# Calculated Poisson's ratio, Young's modulus and volume per atom of crystals that contain niobium

This table holds calculated Poisson's ratio, Young's modulus and volume per atom for 13 crystals that contain niobium. The calculations were done in GPAW at the PBE level.

```json
[
  {"crystal": "Nb3W (Fm-3m)", "Poisson's ratio": 0.39, "Young's modulus (GPa)": 135, "volume per atom (Å³)": 17.42},
  {"crystal": "NbGaC2 (P6_3mc)", "Poisson's ratio": 0.33, "Young's modulus (GPa)": 153, "volume per atom (Å³)": 13.88},
  {"crystal": "NbW2 (I4/mmm)", "Poisson's ratio": 0.30, "Young's modulus (GPa)": 301, "volume per atom (Å³)": 16.66},
  {"crystal": "NbP (rock salt)", "Poisson's ratio": 0.29, "Young's modulus (GPa)": 222, "volume per atom (Å³)": 16.29},
  {"crystal": "NbAlRu2 (Heusler)", "Poisson's ratio": 0.28, "Young's modulus (GPa)": 303, "volume per atom (Å³)": 14.77},
  {"crystal": "NbMo2B6 (R-3m)", "Poisson's ratio": 0.26, "Young's modulus (GPa)": 420, "volume per atom (Å³)": 8.97},
  {"crystal": "Li3NbS4 (P-43m)", "Poisson's ratio": 0.26, "Young's modulus (GPa)": 17, "volume per atom (Å³)": 28.50},
  {"crystal": "Ba2TiNbO6 (Fm-3m)", "Poisson's ratio": 0.25, "Young's modulus (GPa)": 246, "volume per atom (Å³)": 13.55},
  {"crystal": "Cs2TaNbO6 (Fm-3m)", "Poisson's ratio": 0.22, "Young's modulus (GPa)": 280, "volume per atom (Å³)": 14.22},
  {"crystal": "Ta2NbB6 (R-3m)", "Poisson's ratio": 0.22, "Young's modulus (GPa)": 503, "volume per atom (Å³)": 9.23},
  {"crystal": "TaNb2B6 (R-3m)", "Poisson's ratio": 0.21, "Young's modulus (GPa)": 508, "volume per atom (Å³)": 9.23},
  {"crystal": "NbB2 (P6/mmm)", "Poisson's ratio": 0.21, "Young's modulus (GPa)": 503, "volume per atom (Å³)": 9.25},
  {"crystal": "ZrNbC2 (P4/mmm)", "Poisson's ratio": 0.20, "Young's modulus (GPa)": 465, "volume per atom (Å³)": 12.03}
]
```

The highest Young's modulus in the table belongs to TaNb2B6, at 508 GPa. The lowest belongs to Li3NbS4, at 17 GPa. Crystals with a higher Young's modulus mostly have a smaller volume per atom. One exception is NbW2. Its Young's modulus is higher than that of NbGaC2 (301 GPa against 153 GPa), and still its volume per atom, at 16.66 Å³, is larger than that of NbGaC2, at 13.88 Å³. If we separate the 4 crystals that contain boron from the rest, their mean Young's modulus is 484 GPa, against 236 GPa for the rest.